**Calculated gap between filled and empty levels and outward shift of the neighbours for point defects in crystals that contain calcium**

We ran PBE calculations in VASP 6.6.1 for 9 point defects in crystals that contain calcium, and the table gives their gap between filled and empty levels and outward shift of the neighbours.

| crystal | crystal structure | defect | gap between filled and empty levels (eV) | mean outward shift of neighbours (Å) |
|---|---|---|---|---|
| CaSi2 | P4_332 | Ca vacancy, cell of 23 atoms | 0.00 | -0.02 |
| Ca3Ag3AsP2 | P-6 | P vacancy (next to 6 Ag and 3 Ca), cell of 26 atoms | 0.00 | -0.06 |
| CaAgAs | P-62m | Ca vacancy, cell of 26 atoms | 0.00 | -0.04 |
| CaCd2As2 | P-3m1 | Ca vacancy, cell of 29 atoms | 0.00 | 0.02 |
| Ca2PbO4 | Pbam | Ca vacancy, cell of 27 atoms | 0.00 | 0.19 |
| CaTe | rock salt | Te vacancy, cell of 31 atoms | 0.24 | -0.06 |
| CaMgH4 | P2_1/m | Ca vacancy, cell of 23 atoms | 2.33 | 0.49 |
| Ba3CaNb2O9 | P-3m1 | Ca-on-Ba antisite (site 2 of 2), cell of 30 atoms | 2.75 | -0.01 |
| Sr2CaO3 | P-3m1 | Ca-on-Sr antisite, −2.4% biaxial strain in the (0001) plane, cell of 24 atoms | 3.29 | -0.06 |

Sorting the crystals by outward shift of the neighbours leaves the gaps between filled and empty levels without a clear trend.